Crystals of space group C2/m: calculated density, mean nearest-neighbour distance and maximum atomic spin moment

For 8 crystals of space group C2/m, we calculated the density, mean nearest-neighbour distance and maximum atomic spin moment with r2SCAN+rVV10, using VASP 6.6.1, and the results are collected in the table below. The mean atomic mass is included for reference and is obtained from the formula alone, not from the calculations.

| crystal | mean atomic mass (u) | density (g/cm³) | mean nearest-neighbour distance (Å) | max. spin moment of an atom (μB) |
|---|---|---|---|---|
| MnPS3 | 36.42 | 2.972 | 2.1388 | 4.4 |
| MnSb2S4 | 60.96 | 4.316 | 2.5109 | 4.4 |
| MnPS4 | 35.69 | 2.879 | 2.0909 | 3.9 |
| CrPS4 | 35.20 | 2.897 | 2.0995 | 3.0 |
| NaVO2 | 26.48 | 4.331 | 2.0909 | 1.7 |
| VPt2Se6 | 101.66 | 8.052 | 2.5163 | 1.7 |
| NiPS3 | 37.17 | 3.346 | 2.1123 | 1.4 |
| CoC2S2N2 | 25.01 | 2.788 | 1.3997 | 0.9 |

The values of the mean nearest-neighbour distance span from 1.3997 Å, found for CoC2S2N2, to 2.5163 Å, found for VPt2Se6. Crystals with a larger mean nearest-neighbour distance tend to have a higher mean atomic mass as well. An exception is MnPS3: its mean nearest-neighbour distance is larger than that of NiPS3 (2.1388 Å against 2.1123 Å), yet its mean atomic mass is lower (36.42 u against 37.17 u). The mean nearest-neighbour distance of MnSb2S4 (2.5109 Å) is close to that of VPt2Se6 (2.5163 Å), whereas their mean atomic mass is clearly different (60.96 u and 101.66 u).